## Computed Fermi velocity and density of states near the Fermi level for crystals of space group P6/mmm

The table holds 6 crystals of space group P6/mmm. It lists their Fermi velocity and density of states near the Fermi level. GPAW 26.7.0 was used to compute these with SCAN. The geometry of each crystal was first relaxed with PBEsol. The column for mean atomic mass needs no calculation. It follows directly from the formula.

| crystal | mean Fermi velocity (×10⁵ m/s) | mean atomic mass (u) | DOS within 0.2 eV of the Fermi level (states/eV per atom) |
|---|---|---|---|
| BaSi2 | 5.754 | 64.50 | 0.6 |
| CoSi2 | 3.886 | 38.37 | 0.9 |
| CrP2 | 6.174 | 37.98 | 0.5 |
| CrAl2 | 2.546 | 35.32 | 0.6 |
| CrB2 | 3.749 | 24.54 | 0.4 |
| ScB2 | 6.296 | 22.19 | 0.3 |

Crystals with a higher mean atomic mass mostly have a higher density of states near the Fermi level as well. This is a tendency, not a strict rule. An exception: BaSi2 has a mean atomic mass of 64.50 u, above the 38.37 u of CoSi2. Its density of states near the Fermi level, 0.6 states/eV per atom, is lower than the 0.9 states/eV per atom of CoSi2. The density of states near the Fermi level ranges from 0.3 states/eV per atom to 0.9 states/eV per atom. The low end is ScB2. The high end is CoSi2. Compare CoSi2 with CrP2. Their mean atomic masses are close, 38.37 u and 37.98 u. Their densities of states near the Fermi level are not, 0.9 states/eV per atom and 0.5 states/eV per atom.